Using SevenNet 0.13.0 at the SevenNet-0 level, we calculated the defect formation energy and maximum shift of a host atom of 18 arsenic vacancies in crystals that contain phosphorus. The results are tabulated below.

```
crystal	crystal structure	defect	defect formation energy (eV)	max. shift of a host atom (Å)
In2AsP	P-4m2	As vacancy, cell of 31 atoms	1.6	0.47
Ga4As3P	I-42m	As vacancy (site 2 of 2), cell of 31 atoms	2.6	0.50
GaIn3As3P	Pm	As vacancy (site 2 of 3), cell of 31 atoms	2.0	0.56
Al5Ga2As5P2	R3m	As vacancy (site 1 of 5), cell of 41 atoms	3.4	0.59
Al4As3P	Amm2	As vacancy (site 2 of 2), cell of 31 atoms	3.4	0.43
Al4SbAs2P	I-4	As vacancy (site 2 of 2), cell of 31 atoms	3.0	0.47
In5As3P2	R3m	As vacancy (site 1 of 3), cell of 29 atoms	1.6	0.37
Al5SbAs3P	R3m	As vacancy (site 1 of 3), cell of 69 atoms	3.3	0.58
In3AsP2	I-4m2	As vacancy, cell of 29 atoms	1.6	0.45
Al3AsP2	P3m1	As vacancy, cell of 23 atoms	3.5	0.36
In4SbAs2P	R3m	As vacancy (site 2 of 2), cell of 31 atoms	1.5	0.46
CaFe2AsP	I4mm	As vacancy, cell of 24 atoms	2.5	0.08
In5As4P	R3m	As vacancy (site 1 of 4), cell of 29 atoms	1.5	0.50
Ta2AsP	Imm2	As vacancy, cell of 35 atoms	2.3	0.07
Al4In2As3P3	Cm	As vacancy (next to 3 Al and 1 In), cell of 35 atoms	2.8	1.21
Nb2AsP	Imm2	As vacancy, +2% biaxial strain in the (001) plane, cell of 35 atoms	2.5	0.08
Al6Sb2As3P	Pmm2	As vacancy (site 2 of 3), cell of 23 atoms	3.0	1.05
Al5As2P3	R3m	As vacancy (site 2 of 2), cell of 29 atoms	3.1	0.46
```

Within this set, knowing the maximum shift of a host atom of a crystal says little about its defect formation energy. The mean defect formation energy is 3.2 eV among the 8 crystals that contain aluminium and 2.0 eV among the rest.